The table lists maximum atomic spin moment and maximum gap near the Fermi level for 7 point defects in crystals that contain chlorine, calculated with LDA in VASP. Structural relaxation was performed separately, with PBE.

| crystal | crystal structure | defect | max. spin moment of an atom (μB) | max. gap near the Fermi level (eV) |
|---|---|---|---|---|
| AlCl3 | – | Cd-doped, sheet, cell of 32 atoms | 0.08 | 4.65 |
| CsRbCl2O6 | R3m | Te-doped, cell of 30 atoms | 0.19 | 3.99 |
| Li3BrCl2 | P3m1 | S-doped, cell of 48 atoms | 0.45 | 3.87 |
| LiCl | wurtzite | Te-doped, cell of 48 atoms | 0.41 | 3.50 |
| NaScCl4 | Pbcn | Se-doped, cell of 24 atoms | 0.48 | 2.09 |
| LuBi2ClO4 | P4/mmm | 12.5% Ti | 0.61 | 1.68 |
| Cs2PtCl6 | Fm-3m | Te-doped, cell of 36 atoms | 0.44 | 0.59 |

On the whole, maximum atomic spin moment decreases as maximum gap near the Fermi level increases. Entries with a larger maximum gap near the Fermi level mostly show a smaller maximum atomic spin moment. Compare Se-doped NaScCl4 (maximum gap near the Fermi level 2.09 eV, maximum atomic spin moment 0.48 μB) with Te-doped Cs2PtCl6 (maximum gap near the Fermi level 0.59 eV, maximum atomic spin moment 0.44 μB). Here the crystal with the larger maximum gap near the Fermi level has the larger maximum atomic spin moment. The largest value of maximum gap near the Fermi level is found for Cd-doped AlCl3, the smallest for Te-doped Cs2PtCl6. The two values are 4.65 eV and 0.59 eV.